## Maximum atomic spin moment, degree of spin polarisation near the Fermi level and density of states near the Fermi level of crystals that contain tellurium

The following table collects calculated maximum atomic spin moment, degree of spin polarisation near the Fermi level and density of states near the Fermi level for 6 crystals that contain tellurium. We obtain them with r2SCAN+rVV10 in the unnamed plane-wave code. The crystal structures come from an earlier relaxation with rVV10. Unlike the other columns, the mean atomic mass comes from the formula alone, not from the calculations.

```
crystal,max. spin moment of an atom (μB),mean atomic mass (u),degree of spin polarisation (%),DOS within 0.2 eV of the Fermi level (states/eV per atom)
TiVP2Te6 (C2),2.19,92.6,2.6,0.31
TaReTeSe3 (P3m1),0.61,121.9,25.6,0.62
Mn2Pb2Te5 (P-3m1),4.22,129.1,83.3,0.31
Cr2Pb2Te5 (P-3m1),3.38,128.5,70.6,0.24
CrTe2 (P-3m1),3.01,102.4,27.4,0.45
V2Pb2Te5 (P-3m1),2.30,128.3,86.1,0.58
```

- The maximum atomic spin moment and the density of states near the Fermi level tend to move in opposite directions: a larger maximum atomic spin moment usually comes with a lower density of states near the Fermi level.
- CrTe2 runs against this tendency: its maximum atomic spin moment is larger than that of TiVP2Te6 (3.01 μB against 2.19 μB), yet its density of states near the Fermi level is higher (0.45 states/eV per atom against 0.31 states/eV per atom).
- The density of states near the Fermi level ranges from 0.24 states/eV per atom for Cr2Pb2Te5 to 0.62 states/eV per atom for TaReTeSe3.